Formation energy and band gap for a set of crystals of space group Pm that contain lead

The table lists formation energy and band gap for 10 crystals of space group Pm that contain lead. All values were obtained from r2SCAN calculations in GPAW 26.7.0.

<table>
<tr><th>crystal</th><th>formation energy (eV/atom)</th><th>band gap (eV)</th></tr>
<tr><td>Hf2SiPbO8</td><td>-2.7027</td><td>2.0</td></tr>
<tr><td>ZrTiSnPb3O9</td><td>-2.2750</td><td>3.0</td></tr>
<tr><td>Ti2SnPb3O9</td><td>-2.2025</td><td>2.5</td></tr>
<tr><td>Zn2Pb2Se3S</td><td>-0.6883</td><td>1.2</td></tr>
<tr><td>ZnPb3SeS3</td><td>-0.5903</td><td>1.2</td></tr>
<tr><td>Pb2TeSe</td><td>-0.5745</td><td>0.8</td></tr>
<tr><td>Hg2Pb6Se5S3</td><td>-0.5543</td><td>1.2</td></tr>
<tr><td>Si4Ge6SnPb</td><td>0.0953</td><td>0.2</td></tr>
<tr><td>Ge12SnPb3</td><td>0.1136</td><td>0.0</td></tr>
<tr><td>Si2GeSnPbC3</td><td>0.5698</td><td>0.0</td></tr>
</table>

In general, formation energy falls as band gap rises in this set. This does not hold for ZrTiSnPb3O9 and Hf2SiPbO8: ZrTiSnPb3O9 has the larger band gap (3.0 eV against 2.0 eV), but its formation energy is higher (-2.2750 eV/atom against -2.7027 eV/atom). Among the 3 crystals that contain oxygen, the mean formation energy is -2.3934 eV/atom. For all others it is -0.2327 eV/atom.